This table holds the volumes per atom that I calculated for 19 crystals of space group Pmm2. The calculations were done with PBE in VASP 6.6.1. I derived the mean atomic mass from each formula. It is not a calculated result.

\begin{tabular}{lrr}
\hline
crystal & mean atomic mass (u) & volume per atom (Å³) \\
\hline
Co4NiCu5Pt2 & 84 & 12.31 \\
Al4CoCu2Pt & 61 & 13.31 \\
CoRh2Ir & 114 & 13.61 \\
Y2ScBN4 & 36 & 14.01 \\
ZrTi2Pb3O9 & 64 & 14.36 \\
Ba2ScNbO6 & 51 & 14.55 \\
TiTaNb2Si4 & 66 & 15.68 \\
HfTiW2Si4 & 88 & 15.70 \\
Ca2SnPbO6 & 50 & 15.74 \\
ZrTi2MoSi4 & 49 & 15.86 \\
Ag2AuIr & 151 & 16.84 \\
Al2Cd3Pd3 & 89 & 17.27 \\
Al3GaAsP3 & 40 & 21.50 \\
ScTi2TlS6 & 54 & 22.39 \\
Dy4VFe3Sn7 & 113 & 22.68 \\
KTiSeO & 45 & 24.32 \\
La2Au3Sb & 165 & 26.00 \\
InAlSb2 & 96 & 26.05 \\
MgZn3Te4 & 91 & 30.75 \\
\hline
\end{tabular}

I find the largest volume per atom for MgZn3Te4 (30.75 Å³) and the smallest for Co4NiCu5Pt2 (12.31 Å³). The mean atomic mass and the volume per atom do not appear to be related in any clear way here. Although the mean atomic mass of CoRh2Ir (114 u) is close to that of Dy4VFe3Sn7 (113 u), their volumes per atom differ clearly, at 13.61 Å³ and 22.68 Å³.